For 8 crystals of the Cu3Au type, the table gives the transverse speed of sound and minimum optical phonon frequency as calculated with EAM in LAMMPS.

| crystal | transverse speed of sound (km/s) | min. optical phonon at Γ (cm⁻¹) |
|---|---|---|
| Fe3Pd | 2.3 | 149.42 |
| Cu3Pt | 2.0 | 143.01 |
| Ag3Pd | 1.8 | 117.09 |
| NiAu3 | 1.5 | 82.92 |
| NiAg3 | 2.0 | 115.32 |
| Au3Pb | 1.0 | 29.00 |
| AgAu3 | 1.4 | 84.39 |
| NiCu3 | 2.6 | 178.75 |

The minimum optical phonon frequency and the transverse speed of sound tend to rise together. Compare Ag3Pd with NiAg3: the minimum optical phonon frequency is 117.09 cm⁻¹ and 115.32 cm⁻¹, so Ag3Pd has the higher minimum optical phonon frequency. The transverse speed of sound of Ag3Pd (1.8 km/s) is nevertheless lower than that of NiAg3 (2.0 km/s). Of the crystals in the table, 3 contain gold. Their mean minimum optical phonon frequency is 65.44 cm⁻¹, against 140.72 cm⁻¹ for the remaining ones. In the table, NiCu3 has the highest minimum optical phonon frequency, at 178.75 cm⁻¹, and Au3Pb has the lowest minimum optical phonon frequency, at 29.00 cm⁻¹.